Below are 8 crystals of four elements. For each, elastic constant C44, volume per atom, elastic constant C33 and elastic constant C13 were computed with MACE-MPA-0 in MACE 0.3.16.

\begin{tabular}{lrrrr}
\hline
crystal & C44 (GPa) & volume per atom (Å³) & C33 (GPa) & C13 (GPa) \\
\hline
Ti2AlCuO6 (R3) & 61.54 & 10.12 & 281 & 107 \\
Li2VBiO6 (P4/m) & 43.36 & 11.71 & 281 & 47 \\
Zn2AlInO5 (P6\_3/mmc) & 42.77 & 11.87 & 269 & 112 \\
Sr2HfTiO6 (P4/m) & 99.39 & 13.10 & 329 & 105 \\
Mn2Cu2SbAs (P4mm) & 3.13 & 16.11 & 118 & 45 \\
ZrHgSeO2 (P4/mmm) & 21.78 & 19.33 & 93 & 27 \\
Mg6TeSe4S (P3m1) & 15.45 & 27.60 & 69 & 32 \\
Zn3Cd2Te3Se2 (R3m) & 14.74 & 29.87 & 81 & 26 \\
\hline
\end{tabular}

Crystals with a higher elastic constant C33 tend to have a higher elastic constant C44. Mn2Cu2SbAs and Mg6TeSe4S go against this. Mn2Cu2SbAs has the higher elastic constant C33 (118 GPa against 69 GPa) but the lower elastic constant C44 (3.13 GPa against 15.45 GPa).

No crystal in the table exceeds Sr2HfTiO6 in elastic constant C44, at 99.39 GPa. None falls below Mn2Cu2SbAs, at 3.13 GPa. The 5 crystals that contain oxygen have a mean elastic constant C44 of 53.77 GPa. The others average 11.11 GPa.